Films with (001) faces, calculated work function and density of states near the Fermi level

The table lists the work function and density of states near the Fermi level of 17 films with (001) faces, calculated with optB88-vdW in VASP 6.6.1. Structural relaxation preceded these calculations and was carried out with PBEsol.

\begin{tabular}{lrrrr}
\hline
crystal & crystal structure & film & work function (eV) & DOS within 0.2 eV of the Fermi level (states/eV per atom) \\
\hline
NiSi(001) & P2\_13 & 11.2 Å & 4.9 & 0.3 \\
Ta3Nb2C5(001) & – & 11 Å, Nb at the surface & 3.9 & 0.3 \\
GeSb(001) & rock salt & 11.4 Å & 4.8 & 0.5 \\
ZrTi4N5(001) & Immm & 7.6 Å & 3.4 & 0.6 \\
Fe(001) & bcc & 9.8 Å & 4.3 & 1.3 \\
WMo2(001) & Fmmm & 13.3 Å & 4.8 & 0.8 \\
Hf2Ta3C5(001) & – & 11 Å, Hf at the surface & 3.4 & 0.3 \\
Ta3V2C5(001) & – & 11 Å, V at the surface & 4.6 & 0.5 \\
TaC(001) & – & 11 Å, Ta at the surface & 3.9 & 0.4 \\
NiSeS(001) & P2\_1/c & 11.4 Å & 5.1 & 0.7 \\
Co4AsP3(001) & – & 11 Å, As at the surface & 5.0 & 0.5 \\
TiSi(001) & Pnma & 12.4 Å & 4.3 & 0.8 \\
Al3GaTl(001) & – & 12 Å, Tl at the surface & 3.8 & 0.4 \\
Zr2Ag(001) & I4/mmm & 17.9 Å & 4.0 & 1.0 \\
CoP(001) & – & 11 Å, P at the surface & 5.3 & 0.4 \\
Co4BP3(001) & – & 11 Å, B at the surface & 5.1 & 0.5 \\
NiGe(001) & Pnma & 8.6 Å & 4.7 & 0.5 \\
\hline
\end{tabular}

Averaged over the 3 crystals that contain phosphorus, the work function is 5.1 eV, against 4.3 eV for the rest. No consistent relation between the density of states near the Fermi level and the work function is apparent here.